Calculated net spin moment per atom and maximum atomic orbital moment of crystals that contain cobalt

We calculated the net spin moment per atom and maximum atomic orbital moment of 18 crystals that contain cobalt. The calculations used r2SCAN+SOC and were run in VASP. Relaxation of the structures was done earlier, with r2SCAN. The formula alone gives the mean atomic mass. No calculation was needed for it.

```
crystal	net moment per atom (μB)	max. orbital moment of an atom (μB)	mean atomic mass (u)
Al4CoNi3 (P4/mmm)	0.16	0.036	42.87
V2CoNi2Si4 (P3m1)	0.17	0.016	43.39
CoSi (CsCl type)	0.46	0.017	43.51
Fe2CoSi (F-43m)	1.31	0.036	49.68
CdCoO2 (P4/mmm)	0.75	0.027	50.84
VCo (CsCl type)	0.98	0.042	54.94
CoNi (CsCl type)	1.31	0.084	58.81
ZnFeCo2 (Heusler)	1.38	0.070	59.77
Fe2CoGe (F-43m)	1.48	0.046	60.81
Al7Co3Ni2Pt2 (P2/m)	0.25	0.032	62.37
ZrCo (CsCl type)	0.50	0.050	75.08
Co4W (I4/m)	1.06	0.063	83.91
Co3Pt (Cu3Au type)	1.57	0.076	92.97
MnCoIrGe (F-43m)	1.25	0.045	94.68
MnCo2Pb (Heusler)	1.39	0.041	95.00
FeCo2Pb (Heusler)	1.50	0.063	95.23
MnCoPtGe (F-43m)	1.49	0.039	95.40
MnCoAuGe (F-43m)	1.55	0.052	95.87
```

As a tendency, the mean atomic mass is higher in crystals whose net spin moment per atom is larger. Fe2CoSi and Al7Co3Ni2Pt2 go against this. Fe2CoSi has a larger net spin moment per atom (1.31 μB against 0.25 μB), yet its mean atomic mass is lower (49.68 u against 62.37 u). Fe2CoGe and MnCoPtGe are close in net spin moment per atom, at 1.48 μB and 1.49 μB. In mean atomic mass they are far apart, at 60.81 u and 95.40 u. Of the crystals in the table, 4 contain nickel. They average 0.47 μB in net spin moment per atom. The remaining crystals average 1.19 μB. At the top of the range in net spin moment per atom is Co3Pt, with 1.57 μB. At the bottom is Al4CoNi3, with 0.16 μB.

These calculations do not show whether all of these crystals can be made. Some exist only on paper.